**Table of change in volume per atom and distance to the site's neighbours for point defects in crystals that contain sulfur**

Listed below are 14 point defects in crystals that contain sulfur with their change in volume per atom and distance to the site's neighbours. The values were calculated in SevenNet 0.13.0 at the SevenNet-0 level.

```
crystal     crystal structure                      defect  change in volume (%)  mean distance to neighbours (Å)
SrLa2Se2S2                 Cc                       25% P                  0.05                           3.1701
PbS                 rock salt  Cl-doped, cell of 32 atoms                  1.49                           3.1630
Pb6Se5S                  P2/m                    8.33% In                 -1.20                           2.9279
Cd5Se2S3                  R3m                      25% Sb                  1.73                           2.8111
ZnS                    P6_3mc                      25% Sn                 12.27                           2.8015
NiSbS                   P2_13                      25% Pb                  1.95                           2.7476
ScS                 rock salt                     3.7% Se                  0.61                           2.7359
Li5CuSO2               P4/mmm  As-doped, cell of 36 atoms                  1.71                           2.6913
NiS2                     Pa-3                    12.5% Sn                  5.08                           2.6595
Zn5Se2S3                  R3m  Br-doped, cell of 30 atoms                  1.89                           2.6461
Mg2Zn3S5                  R3m  In-doped, cell of 40 atoms                  0.71                           2.5090
MnCu2SnS4               I-42m                      25% Mg                  4.44                           2.4460
Zn6TeSeS4                P3m1                    4.17% Al                  0.39                           2.3471
Zn5SeS4                   R3m  Al-doped, cell of 30 atoms                  0.30                           2.3306
```

The change in volume per atom and the distance to the site's neighbours appeared unrelated across the table. The 6 crystals that contain selenium had a mean change in volume per atom of 0.53 %, the others one of 3.53 %.